# Point defects in crystals that contain silicon and their calculated maximum atomic spin moment and density of states near the Fermi level

This table contains the maximum atomic spin moment and density of states near the Fermi level of 6 point defects in crystals that contain silicon. All values were obtained from calculations with r2SCAN in VASP 6.6.1.

```
crystal,crystal structure,defect,max. spin moment of an atom (μB),DOS within 0.4 eV of the Fermi level (states/eV per atom)
Mn5Si3,P6_3/mcm,"Sn-doped, cell of 32 atoms",3.47,0.424
MgCuSi,P-62m,11.1% Mn,3.48,0.343
Co3Si,P6_3/mmc,"Al-doped, cell of 24 atoms",1.41,0.928
CoSi,CsCl type,"Mn-doped, cell of 32 atoms",1.07,0.278
Fe5SiB2,I4/mcm,"Co-doped, cell of 32 atoms",2.58,0.554
MnSi,P2_13,25% Zn,2.80,0.452
```

The density of states near the Fermi level does not appear to follow the maximum atomic spin moment in any consistent way across this set of crystals. Of the crystals in the table, MgCuSi with 11.1% Mn has the largest maximum atomic spin moment (3.48 μB) and Mn-doped CoSi the smallest (1.07 μB).